The table lists the Debye temperature, lattice parameter c, Poisson's ratio and longitudinal speed of sound of 8 crystals of space group C2/m that contain chromium, calculated with SevenNet-l3i5 in SevenNet.

| crystal | elastic Debye temperature (K) | c (Å) | Poisson's ratio | longitudinal speed of sound (km/s) |
|---|---|---|---|---|
| Cr2Al2C3 | 575.2 | 5.21 | 0.307 | 7.112 |
| Zn13Cr | 234.1 | 5.16 | 0.379 | 3.878 |
| Ti2Cr2C3 | 613.5 | 5.09 | 0.295 | 7.490 |
| Ti4Cr3N7 | 614.1 | 6.64 | 0.332 | 7.723 |
| Cr2Mo2C3 | 455.3 | 5.26 | 0.284 | 5.545 |
| Ta2Nb2CrN5 | 371.1 | 7.73 | 0.373 | 5.373 |
| CrCo2Se4 | 314.9 | 6.23 | 0.287 | 4.500 |
| CrWSi4 | 473.5 | 6.15 | 0.326 | 6.563 |

The Poisson's ratio does not follow the lattice parameter c in any clear way here. The lattice parameter c ranges from 5.09 Å for Ti2Cr2C3 to 7.73 Å for Ta2Nb2CrN5. Averaged over the 3 crystals that contain carbon, the lattice parameter c is 5.19 Å, against 6.38 Å for the rest.